### Calculated mean nearest-neighbour distance, density and minimum direct gap for crystals of space group Cmmm

The mean nearest-neighbour distance, density and minimum direct gap of 6 crystals of space group Cmmm are tabulated below. I obtained them from calculations with PBE+D3(BJ), carried out in VASP.

| crystal | mean nearest-neighbour distance (Å) | density (g/cm³) | minimum direct gap (eV) |
|---|---|---|---|
| AlCuF4 | 1.8758 | 3.80 | 0.60 |
| LiInBr4 | 2.6651 | 4.45 | 1.51 |
| NbSbF8 | 1.9537 | 4.19 | 2.05 |
| SiCO4 | 1.6254 | 3.72 | 2.37 |
| BeCdH2F2 | 1.5881 | 3.73 | 3.25 |
| HfCl2F2 | 2.1784 | 3.62 | 3.26 |

Density and minimum direct gap broadly move in opposite directions. Most crystals with a higher density have a smaller minimum direct gap. One exception is LiInBr4: its density is higher than that of AlCuF4 (4.45 g/cm³ against 3.80 g/cm³), yet its minimum direct gap is larger (1.51 eV against 0.60 eV). The minimum direct gap ranges from 0.60 eV for AlCuF4 to 3.26 eV for HfCl2F2.